**Data set: band gap and volume per atom of crystals that contain selenium**

We calculate the band gap and volume per atom of 7 crystals that contain selenium with r2SCAN-L, running VASP 6.6.1, and collect the results in this table. The mean atomic mass does not come from the calculations. It follows directly from the formula.

<table>
<tr><th>crystal</th><th>structure</th><th>band gap (eV)</th><th>mean atomic mass (u)</th><th>volume per atom (Å³)</th></tr>
<tr><td>PbSe</td><td>Cmcm</td><td>0.191</td><td>143</td><td>30.10</td></tr>
<tr><td>AlAu2BSe4</td><td>I-4</td><td>0.501</td><td>93</td><td>21.85</td></tr>
<tr><td>CdCuAgSnSe4</td><td>I-4</td><td>0.000</td><td>90</td><td>26.61</td></tr>
<tr><td>InAgGeSe4</td><td>I-4</td><td>1.171</td><td>87</td><td>26.90</td></tr>
<tr><td>GeSe2</td><td>C222_1</td><td>1.222</td><td>77</td><td>30.79</td></tr>
<tr><td>GeSe2</td><td>P3_121</td><td>1.280</td><td>77</td><td>27.24</td></tr>
<tr><td>Se2C</td><td>C222_1</td><td>0.921</td><td>57</td><td>21.14</td></tr>
</table>

The data show a tendency for the band gap to fall as the mean atomic mass rises, so crystals with a higher mean atomic mass mostly show a smaller band gap. Compare GeSe2 (C222_1) with Se2C: GeSe2 (C222_1) has a higher mean atomic mass (77 u against 57 u), and still its band gap is larger (1.222 eV against 0.921 eV).